The table lists the band gaps of 12 crystals of space group P3m1 that contain sulfur, calculated with WC in GPAW. Structures come from a prior relaxation with r2SCAN. Unlike the other columns, the mean atomic mass follows directly from the formula.

```
crystal     band gap (eV)  mean atomic mass (u)
MgZnSeS              1.76                  50.2
MgZn2SeS2            1.56                  49.7
ScAgS2               1.40                  54.2
Mg6TeSe3S2           1.27                  47.9
CdZnS2               1.18                  60.5
Mg3CdTeS3            0.88                  51.1
AgGaS2               0.78                  60.4
Cd2SeS               0.58                  84.0
Ge3TeSeS             0.44                  76.1
Cd3HgSe2S2           0.15                  95.0
Zn3TeSeS             0.00                  72.5
CdHgTeS              0.00                 118.2
```

In most pairs, the crystal with the larger band gap has the lower mean atomic mass. Compare MgZnSeS with Mg6TeSe3S2: the band gap is 1.76 eV against 1.27 eV, while the mean atomic mass is 50.2 u against 47.9 u, so MgZnSeS has the higher mean atomic mass despite the larger band gap. Of the crystals listed, 4 contain magnesium. Their mean band gap is 1.37 eV, while that of the others is 0.57 eV. WC usually gives band gaps below the measured values.